This section collects distance to the site's neighbours and maximum atomic spin moment for 7 point defects in crystals that contain magnesium. All values are my own r2SCAN+D4 results from the unnamed code.

| crystal | crystal structure | defect | mean distance to neighbours (Å) | max. spin moment of an atom (μB) |
|---|---|---|---|---|
| MgPSe3 | – | 12.5% Si, sheet | 2.24 | 0.08 |
| Mg2SiO4 | P-3m1 | F-doped, cell of 42 atoms | 1.91 | 0.12 |
| Mg2Zn3S5 | R3m | Sb-doped, cell of 40 atoms | 2.70 | 0.23 |
| MgSe | zinc blende | Bi-doped, cell of 54 atoms | 2.80 | 0.32 |
| MgO | rock salt | N-doped, cell of 32 atoms | 2.12 | 0.58 |
| Mg2ZnO3 | P-3m1 | Cu-doped, cell of 54 atoms | 2.13 | 0.67 |
| MgZnH4O4 | C2/m | Cu-doped, cell of 40 atoms | 2.11 | 0.71 |

The maximum atomic spin moment and the distance to the site's neighbours do not follow each other in any clear way here.